## Density of states near the Fermi level and mean nearest-neighbour distance for films that contain ruthenium

The table below covers 10 films that contain ruthenium. For each one it gives the density of states near the Fermi level and mean nearest-neighbour distance as I computed them with PBE in SIESTA.

```
crystal	crystal structure	film	DOS within 0.2 eV of the Fermi level (states/eV per atom)	mean nearest-neighbour distance (Å)
IrRu2Ge(110)	–	8 Å, Ge at the surface	1.3	2.664
HgRu2Si(110)	P4/mmm	8.3 Å	1.1	2.569
IrRu4(10-10)	–	12 Å, Ir at the surface	1.1	2.636
Cu2Ru(001)	I4/mmm	11.6 Å	1.0	2.558
TiTaCoRu(110)	–	9 Å, Co at the surface	0.8	2.567
Al3Ru5Si2(110)	–	11 Å, Si at the surface	0.8	2.545
TiTaRu2(110)	–	9 Å, Ru at the surface	0.7	2.635
NiPd2RuGe2(100)	P4/nmm	5.5 Å	0.7	2.488
Ru5S2O8(100)	–	11 Å, S at the surface	0.6	1.988
RuO2(100)	–	11 Å, O at the surface	0.6	1.941
```

With a mean nearest-neighbour distance of 2.569 Å for HgRu2Si(110) and 2.567 Å for TiTaCoRu(110), the two are close, yet the density of states near the Fermi level comes out at 1.1 states/eV per atom and 0.8 states/eV per atom. As a rough trend, the entries with a larger mean nearest-neighbour distance also have a higher density of states near the Fermi level. It doesn't hold for every pair. For TiTaRu2(110) I get a mean nearest-neighbour distance of 2.635 Å and a density of states near the Fermi level of 0.7 states/eV per atom, for Cu2Ru(001) a mean nearest-neighbour distance of 2.558 Å and a density of states near the Fermi level of 1.0 states/eV per atom, so TiTaRu2(110) has the larger mean nearest-neighbour distance but its density of states near the Fermi level is lower.